We calculate the maximum shift of a host atom and outward shift of the neighbours of 8 point defects in crystals that contain germanium with MACE-MPA-0, using MACE, and collect the results in the table below.

| crystal | crystal structure | defect | max. shift of a host atom (Å) | mean outward shift of neighbours (Å) |
|---|---|---|---|---|
| SiGe2Pb3C6 | P31m | Pb vacancy, cell of 35 atoms | 0.316 | 0.024 |
| Ge3SnTe3Se | Pm | Se-on-Te antisite (site 1 of 3), cell of 32 atoms | 0.150 | -0.099 |
| BeGeAsP | R3m | Be-on-Ge antisite, cell of 28 atoms | 0.247 | -0.151 |
| Si5Ge2Sn | R3m | Ge-on-Sn antisite, cell of 32 atoms | 0.138 | -0.137 |
| Si3Ge2C5 | P3m1 | C vacancy (site 2 of 5), cell of 39 atoms | 0.113 | -0.104 |
| Ge4Te3S | Pm | Ge vacancy (site 3 of 4), cell of 31 atoms | 0.260 | 0.023 |
| Si2GeSnO8 | Cmm2 | O vacancy (next to 1 Ge and 2 Si), cell of 23 atoms | 0.425 | 0.083 |
| Ta10Si3Ge3 | Fmm2 | Ta vacancy (next to 2 Ge, 3 Si and 6 Ta), cell of 31 atoms | 0.358 | -0.037 |

The outward shift of the neighbours is largest for the O vacancy in Si2GeSnO8, at 0.083 Å, and smallest for the Be-on-Ge antisite in BeGeAsP, at -0.151 Å. The maximum shift of a host atom and the outward shift of the neighbours tend to move together: where the maximum shift of a host atom is larger, the outward shift of the neighbours is usually larger too. A comparison of the Be-on-Ge antisite in BeGeAsP and the C vacancy in Si3Ge2C5 runs against this tendency. The Be-on-Ge antisite in BeGeAsP has the larger maximum shift of a host atom of the two (0.247 Å against 0.113 Å), while its outward shift of the neighbours (-0.151 Å) is smaller than that of the C vacancy in Si3Ge2C5 (-0.104 Å).